Computed maximum shift of a host atom and defect formation energy across point defects in crystals that contain oxygen

The calculations used SevenNet-l3i5 in SevenNet and cover 18 point defects in crystals that contain oxygen. For each, the table gives the maximum shift of a host atom and defect formation energy.

```
crystal	crystal structure	defect	max. shift of a host atom (Å)	defect formation energy (eV)
Mg3ZnO4	R-3m	Zn-on-Mg antisite (site 2 of 2), cell of 32 atoms	0.029	2.74
RuO2	P4_2/mnm	O vacancy, cell of 23 atoms	0.121	3.38
BaZrO3	Cmmm	O vacancy (site 1 of 2), +1.2% biaxial strain in the (110) plane, cell of 29 atoms	0.144	6.39
GaCuO2	P6_3/mmc	Ga-on-Cu antisite, cell of 32 atoms	0.145	-0.38
ZrHfSi2O8	I-4	Si vacancy (site 1 of 2), cell of 23 atoms	0.159	13.73
Zr3PbO4F6	Fm-3m	F vacancy, cell of 27 atoms	0.179	4.57
ZnSiO3	C2/m	H interstitial, cell of 31 atoms	0.222	0.90
MgAlInO4	Imma	Mg vacancy, cell of 27 atoms	0.224	7.97
Mg5ZnO6	Cmmm	O vacancy (site 3 of 4), cell of 23 atoms	0.280	5.45
In2Si2O7	C2/m	Si vacancy, cell of 32 atoms	0.281	14.72
Al2GaInO6	R3	H interstitial, cell of 41 atoms	0.317	1.62
Ba2ScTaO6	P4/mmm	Sc-on-Ba antisite, cell of 30 atoms	0.326	0.15
HfSn3O8	C2/m	O vacancy (site 3 of 3), cell of 35 atoms	0.350	4.41
PbSbBrO2	I4mm	Sb vacancy, cell of 24 atoms	0.531	3.62
Ba2ZrTiO6	Fm-3m	O interstitial, cell of 31 atoms	0.795	1.57
ScAl2GaO6	R3	Al interstitial, cell of 41 atoms	0.846	3.47
YScSi2O7	C2	O interstitial, cell of 34 atoms	0.900	1.93
Y2O3	P-3m1	H interstitial, cell of 31 atoms	1.017	1.44
```

Across the table, the defect formation energy spans from -0.38 eV for the Ga-on-Cu antisite in GaCuO2 up to 14.72 eV for the Si vacancy in In2Si2O7. We find no clear link between the defect formation energy and the maximum shift of a host atom in this set. All defects are neutral. Their energies refer to atoms exchanged with the pure elements.